### Table of Debye temperature, longitudinal speed of sound and band gap for crystals that contain silicon

For 7 crystals that contain silicon, I calculated the Debye temperature, longitudinal speed of sound and band gap with BEEF-vdW in VASP 6.6.1, and the results are in the table below.

```
crystal            elastic Debye temperature (K)  longitudinal speed of sound (km/s)  band gap (eV)
W2SiGe3 (Amm2)                            480.12                                5.77            0.0
RuSiO4 (Cmmm)                             744.15                                8.59            0.0
Sr2SiO4 (I4/mmm)                          552.15                                6.62            4.2
HfSiS4 (I4_1/amd)                         378.13                                5.71            1.7
TaSi3Ge4 (P-43m)                          270.03                                4.57            0.0
Mg3ZnSi2 (Pn-3m)                          456.94                                6.37            0.0
SiO2 (I-42d)                              495.96                                5.66            5.7
```

Crystals with a higher Debye temperature mostly have a higher longitudinal speed of sound as well, though not in every case. SiO2 and Mg3ZnSi2 go the other way. The Debye temperature is 495.96 K for SiO2 and 456.94 K for Mg3ZnSi2, so higher for SiO2, but the longitudinal speed of sound of SiO2 is lower, 5.66 km/s against 6.37 km/s. In terms of longitudinal speed of sound, the range runs from 4.57 km/s for TaSi3Ge4 up to 8.59 km/s for RuSiO4. A mean longitudinal speed of sound of 6.96 km/s holds for the 3 crystals that contain oxygen, compared with 5.61 km/s for the others.